Calculated mean nearest-neighbour distance and formation energy for crystals that contain tungsten

The rows hold 18 crystals that contain tungsten. Their mean nearest-neighbour distance and formation energy are calculated values, obtained with PBEsol in Quantum ESPRESSO. Unlike the other values, mean atomic mass is taken directly from the formula.

\begin{tabular}{lrrrr}
\hline
crystal & structure & mean nearest-neighbour distance (Å) & mean atomic mass (u) & formation energy (eV/atom) \\
\hline
Hf3Al2WC2 & P3m1 & 2.37 & 100 & -0.583 \\
WO3 & P4/ncc & 1.82 & 58 & -2.218 \\
W2MoO9 & P4/mmm & 1.90 & 51 & -2.082 \\
ZrW3Si4Ge & Cm & 2.61 & 92 & -0.183 \\
Hf2TaWC4 & C2/m & 2.22 & 96 & -0.713 \\
W2C & Pbcn & 2.10 & 127 & -0.098 \\
InCuW2O8 & C2/c & 1.90 & 56 & -1.852 \\
WMoN & Imma & 2.10 & 98 & -0.360 \\
Ni7W & Fm-3m & 2.50 & 74 & 0.005 \\
Na2W3O9 & P-3m1 & 2.03 & 53 & -2.219 \\
Hf3WMo2N6 & P-62m & 2.17 & 83 & -1.031 \\
TiWCN & P2/m & 2.11 & 64 & -0.783 \\
Ti2WN3 & I4/mmm & 2.09 & 54 & -1.326 \\
TiV2W & Heusler & 2.65 & 83 & -0.007 \\
W3O & P-31c & 2.19 & 142 & -0.085 \\
TaW4Mo3 & Cmmm & 2.71 & 151 & -0.037 \\
W2Si3C5 & I-4m2 & 1.92 & 51 & 0.182 \\
ReW3 & Pm-3n & 2.57 & 184 & 0.033 \\
\hline
\end{tabular}

Where the mean nearest-neighbour distance is larger, the mean atomic mass is mostly higher too. Ni7W breaks the tendency. With 2.50 Å, its mean nearest-neighbour distance is larger than the 2.10 Å of W2C. Its mean atomic mass of 74 u is lower than the 127 u of W2C. Compare W2C (mean nearest-neighbour distance 2.10 Å, mean atomic mass 127 u) with Ti2WN3 (mean nearest-neighbour distance 2.09 Å, mean atomic mass 54 u). The mean nearest-neighbour distance is nearly equal, the mean atomic mass is not.